**Calculated values: distance to the site's neighbours and change in volume per atom of point defects in crystals that contain silicon**

This table covers 6 point defects in crystals that contain silicon. Their distance to the site's neighbours and change in volume per atom were obtained from calculations with vdW-DF-C09 in SIESTA.

```json
[
  {"crystal": "SiGe", "crystal structure": "Imm2", "defect": "20% As", "mean distance to neighbours (Å)": 2.5191, "change in volume (%)": 1.167},
  {"crystal": "Si5GeSn4", "crystal structure": "Cm", "defect": "12.5% Sb", "mean distance to neighbours (Å)": 2.6784, "change in volume (%)": 0.658},
  {"crystal": "Zn2SiSnN4", "crystal structure": "Pc", "defect": "12.5% Al", "mean distance to neighbours (Å)": 1.9198, "change in volume (%)": 0.340},
  {"crystal": "SiGe5Sn2", "crystal structure": "P3m1", "defect": "12.5% In", "mean distance to neighbours (Å)": 2.5816, "change in volume (%)": -0.069},
  {"crystal": "HfNbSiGeO8", "crystal structure": "I-4m2", "defect": "12.5% N", "mean distance to neighbours (Å)": 1.7137, "change in volume (%)": -0.387},
  {"crystal": "CaSi2", "crystal structure": "R-3m", "defect": "12.5% Sc", "mean distance to neighbours (Å)": 2.9143, "change in volume (%)": -2.672}
]
```

The distance to the site's neighbours is largest for CaSi2 with 12.5% Sc, with 2.9143 Å, and smallest for HfNbSiGeO8 with 12.5% N, with 1.7137 Å. Knowing the change in volume per atom of one of these crystals gives little indication of its distance to the site's neighbours.